Below you'll find the estimated Vickers hardness and elastic constant C11 of 15 crystals of space group P3m1. Everything was calculated in VASP 6.6.1 at the r2SCAN level.

| crystal | estimated Vickers hardness (GPa) | C11 (GPa) |
|---|---|---|
| GeC | 24.4 | 426 |
| B3P2N | 23.3 | 374 |
| Ga2InN3 | 12.4 | 297 |
| GaIn2N3 | 9.8 | 253 |
| Si5Ge | 10.2 | 192 |
| Si5C | 11.1 | 190 |
| Ga3P2N | 8.8 | 181 |
| Al3P2N | 8.3 | 177 |
| Al3As2P | 7.2 | 153 |
| AlGa5As6 | 7.2 | 145 |
| AlGa2SbP2 | 6.9 | 142 |
| GaIn2P3 | 6.0 | 132 |
| In3P2N | 5.2 | 128 |
| Ga3SbAs2 | 6.1 | 123 |
| AlInSbP | 4.9 | 108 |

The range of elastic constant C11 runs from 108 GPa for AlInSbP up to 426 GPa for GeC. In most cases, a crystal with a higher elastic constant C11 also has a higher estimated Vickers hardness. It doesn't hold for GaIn2N3 compared with Si5C. Its elastic constant C11 is higher (253 GPa against 190 GPa), yet its estimated Vickers hardness, at 9.8 GPa, is lower than that of Si5C, at 11.1 GPa. Take the 3 crystals that contain antimony: mean elastic constant C11 124 GPa. The others: mean elastic constant C11 221 GPa.